## Reading a table of crystals that contain molybdenum: volume per atom and density

The volume per atom and density of 10 crystals that contain molybdenum appear in the table that follows. They come from calculations with PET-OMAD-S+D3(BJ), carried out in UPET. We should add that the mean atomic mass comes from the formula of each crystal rather than from the calculations.

| crystal | structure | volume per atom (Å³) | density (g/cm³) | mean atomic mass (u) |
|---|---|---|---|---|
| Sr2ZnMoO6 | Fm-3m | 12.1 | 5.940 | 43.26 |
| Mo2TeSe2S | P3m1 | 19.0 | 7.414 | 84.92 |
| MoTeSe | Cm | 20.8 | 8.048 | 100.84 |
| W2MoS6 | Cm | 16.4 | 7.396 | 72.89 |
| WMoSeS3 | P3m1 | 17.0 | 7.413 | 75.82 |
| WMoO4 | P-6m2 | 11.3 | 8.454 | 57.30 |
| MoO2 | P6_3/mmc | 11.1 | 6.361 | 42.65 |
| WMo2S6 | P3m1 | 16.3 | 6.444 | 63.12 |
| WMoS4 | P-6m2 | 16.4 | 6.886 | 68.01 |
| WMoSe4 | P-6m2 | 18.8 | 8.792 | 99.28 |

As a general tendency, where the mean atomic mass is higher, the density is higher too. This does not hold for every pair. Although the mean atomic mass of W2MoS6 (72.89 u) is higher than that of WMoO4 (57.30 u), the density of W2MoS6 is lower: 7.396 g/cm³ against 8.454 g/cm³. The atoms of W2MoS6 take up more room than those of WMoO4, at 16.4 Å³ against 11.3 Å³. Because density is the mean atomic mass divided by the volume per atom, that is the whole reason W2MoS6 is the less dense, even though its atoms are heavier. Of the crystals listed, 4 contain selenium. Their mean density is 7.917 g/cm³, against 6.913 g/cm³ for the others.